18 crystals that contain platinum are listed below with their longitudinal speed of sound and Young's modulus. All values were calculated with PET-MAD-S 1.6 in UPET 0.3.1.

| crystal | structure | longitudinal speed of sound (km/s) | Young's modulus (GPa) |
|---|---|---|---|
| K2PtCl6 | Fm-3m | 2.826 | 22 |
| PtTe2 | Pa-3 | 3.145 | 27 |
| Zn2Pt | antifluorite | 3.500 | 32 |
| Sr2AgPt | R3m | 3.081 | 36 |
| Pt4Te3SeS4 | R3m | 3.095 | 54 |
| BaSr2Pt3Sb3 | R32 | 3.331 | 56 |
| Zn2InCd3Pt2 | I4mm | 3.362 | 61 |
| Au3Pt | Cu3Au type | 3.082 | 90 |
| AuPt | P4/mmm | 3.338 | 102 |
| PtGe4 | Ccce | 4.075 | 113 |
| ZrPtGe | half-Heusler | 4.586 | 141 |
| Hf4PdPt3Ge4 | P-43m | 4.278 | 149 |
| Pd3PtSi3Ge | Pm | 5.053 | 171 |
| PdPtSi2 | P2_1/m | 5.008 | 181 |
| Ta3AgPtW3 | Pmmm | 4.346 | 203 |
| PtIrMo6 | P-4m2 | 4.945 | 208 |
| PtIrSi2 | P2_1/m | 4.926 | 244 |
| PtRhRu2 | P4mm | 5.475 | 356 |

In most cases, the longitudinal speed of sound is higher where the Young's modulus is higher. Au3Pt has a higher Young's modulus than Zn2Pt (90 GPa against 32 GPa). Its longitudinal speed of sound is nevertheless lower: 3.082 km/s against 3.500 km/s. The highest Young's modulus belongs to PtRhRu2, at 356 GPa. The lowest Young's modulus belongs to K2PtCl6, at 22 GPa. Mean Young's modulus: 199 GPa for the 3 crystals that contain silicon, 110 GPa for the rest.